**Calculated ionisation energy, minimum direct gap and electron affinity of films that contain arsenic**

We calculated the ionisation energy, minimum direct gap and electron affinity of 9 films that contain arsenic with LDA, using SIESTA, and collected the results in the table below. All structures had been relaxed with PBEsol before these calculations.

```json
[
  {"crystal": "CaAlAs(11-20)", "crystal structure": "P3m1", "film": "5.9 Å", "ionisation energy (eV)": 3.8, "minimum direct gap (eV)": 0.33, "electron affinity (eV)": 3.5},
  {"crystal": "In5SbAs4(100)", "crystal structure": "I-4m2", "film": "8.8 Å", "ionisation energy (eV)": 4.9, "minimum direct gap (eV)": 0.71, "electron affinity (eV)": 4.2},
  {"crystal": "B2SbAs(11-20)", "crystal structure": "R3m", "film": "7.1 Å", "ionisation energy (eV)": 5.2, "minimum direct gap (eV)": 0.80, "electron affinity (eV)": 4.8},
  {"crystal": "AlGa4As3P2(100)", "crystal structure": "I-4m2", "film": "7.9 Å", "ionisation energy (eV)": 5.3, "minimum direct gap (eV)": 1.43, "electron affinity (eV)": 4.3},
  {"crystal": "Ga2AsCl(100)", "crystal structure": "Pmn2_1", "film": "4.0 Å", "ionisation energy (eV)": 5.3, "minimum direct gap (eV)": 1.38, "electron affinity (eV)": 4.2},
  {"crystal": "InBAs2(11-20)", "crystal structure": "R3m", "film": "3.8 Å", "ionisation energy (eV)": 5.4, "minimum direct gap (eV)": 1.19, "electron affinity (eV)": 4.2},
  {"crystal": "Ge15As2N18(0001)", "crystal structure": "–", "film": "8 Å, As at the surface", "ionisation energy (eV)": 5.7, "minimum direct gap (eV)": 0.94, "electron affinity (eV)": 4.9},
  {"crystal": "Al2InAsN2(11-20)", "crystal structure": "P3m1", "film": "3.5 Å", "ionisation energy (eV)": 5.7, "minimum direct gap (eV)": 1.96, "electron affinity (eV)": 3.9},
  {"crystal": "Al3In2AsP4(11-20)", "crystal structure": "R3m", "film": "4.0 Å", "ionisation energy (eV)": 5.7, "minimum direct gap (eV)": 2.11, "electron affinity (eV)": 3.7}
]
```

Crystals with a higher ionisation energy tend to have a larger minimum direct gap as well. The tendency does not hold for Ge15As2N18(0001) and AlGa4As3P2(100). With 5.7 eV, Ge15As2N18(0001) has a higher ionisation energy than AlGa4As3P2(100) (5.3 eV), while its minimum direct gap, 0.94 eV, is smaller than that of AlGa4As3P2(100) (1.43 eV).